For 13 crystals of space group P4/mmm, the minimum direct gaps given here were obtained from calculations with mBJ, performed in VASP 6.6.1. The crystal structures used in these calculations had previously been relaxed with r2SCAN. The mean atomic mass follows from the formula of each compound and is included for reference, not as a calculated result.

```
crystal     mean atomic mass (u)  minimum direct gap (eV)
Sr3HfSn2O9                  54.9                     4.10
Sr2ScNbO6                   40.9                     1.81
SrSn2PbO6                   62.8                     4.04
Ba3HfTi2O9                  55.3                     2.85
Rb2SnPbF6                   61.1                     3.11
Sr3ZrTi2O9                  39.6                     3.16
BaZr2PbO6                   62.3                     4.51
Ti3SnPb2O9                  54.7                     1.71
Cs2SnPbF6                   70.6                     2.87
K2SnPbF6                    51.8                     3.18
NbPbNO2                     69.2                     0.39
Sr2ScTaO6                   49.7                     2.79
BaTi2PbO6                   53.6                     2.58
```

The minimum direct gap does not follow the mean atomic mass in any recognizable way across the crystals listed. Descending one group of the periodic table in a single element gives the series K2SnPbF6 3.18 eV, Rb2SnPbF6 3.11 eV, Cs2SnPbF6 2.87 eV, along which the minimum direct gap decreases throughout. Although the mean atomic mass of Sr3HfSn2O9 (54.9 u) is close to that of Ti3SnPb2O9 (54.7 u), the two crystals differ markedly in minimum direct gap: 4.10 eV against 1.71 eV.